A table of computed band gaps for crystals that contain gallium

Computed values of the band gaps are given for 13 crystals that contain gallium. We used HSE06 within VASP 6.6.1. We used structures relaxed previously with r2SCAN. Unlike the other columns, the mean atomic mass comes from the formula.

\begin{tabular}{lrr}
\hline
crystal & mean atomic mass (u) & band gap (eV) \\
\hline
Ga2InSb2As (I-4m2) & 95 & 0.4 \\
GaAlSb2 (P3m1) & 85 & 0.9 \\
Al3GaSb4 (Amm2) & 80 & 1.2 \\
Zn3Ga3SbAs2S3 (Cm) & 64 & 1.5 \\
AlGaIn2As2P2 (Cmm2) & 67 & 1.5 \\
AlGa4As5 (R3m) & 68 & 1.5 \\
AlGaBP3 (P3m1) & 33 & 1.7 \\
GaAl3As4 (P-43m) & 56 & 1.9 \\
ScGaIn4N6 (Cm) & 55 & 1.9 \\
GaAl3As4 (Amm2) & 56 & 2.0 \\
Al3Ga2As5 (I-4m2) & 60 & 2.0 \\
GaSnCl5 (Immm) & 52 & 2.2 \\
YGaCu2O4 (Imm2) & 44 & 2.6 \\
\hline
\end{tabular}

In most cases, the crystals with a higher mean atomic mass have a smaller band gap. GaAl3As4 (Amm2) and AlGaBP3 form an exception. GaAl3As4 (Amm2) leads in mean atomic mass, with 56 u against 33 u. Its band gap is larger nonetheless, with 2.0 eV against 1.7 eV. Among these crystals, the band gap is largest for YGaCu2O4 (2.6 eV). It is smallest for Ga2InSb2As (0.4 eV).